**Band gaps of crystals of space group P4/mmm**

Using Quantum ESPRESSO and TPSS, the band gaps were calculated for 13 crystals of space group P4/mmm, as listed in the table below. Each crystal structure had first been relaxed with r2SCAN, and these calculations build on that. Unlike the other columns, the mean atomic mass is not computed but simply read off from the formula.

| crystal | mean atomic mass (u) | band gap (eV) |
|---|---|---|
| RbKH2 | 32 | 3.312 |
| RbLiH2 | 24 | 2.190 |
| Al4Ni3Pt | 60 | 0.000 |
| Ti2TaRu4W | 108 | 0.000 |
| ZrTi3Nb2N6 | 42 | 0.000 |
| CsBe4P3 | 33 | 0.915 |
| ScAlN2 | 25 | 0.801 |
| RbNaH2 | 28 | 2.430 |
| TiRu2Mo | 86 | 0.000 |
| Ti2TaNbRu4 | 97 | 0.000 |
| K2PtCl4 | 59 | 1.992 |
| La2MgTiO6 | 45 | 2.058 |
| K2PdCl4 | 47 | 1.513 |

In the series RbLiH2 2.190 eV, RbNaH2 2.430 eV, RbKH2 3.312 eV, only one element changes, moving down its group, and the band gap goes up at every step. Crystals with a higher mean atomic mass mostly have a smaller band gap. La2MgTiO6 does not fit this tendency. Its mean atomic mass is higher than that of ScAlN2 (45 u against 25 u), yet its band gap is larger (2.058 eV against 0.801 eV).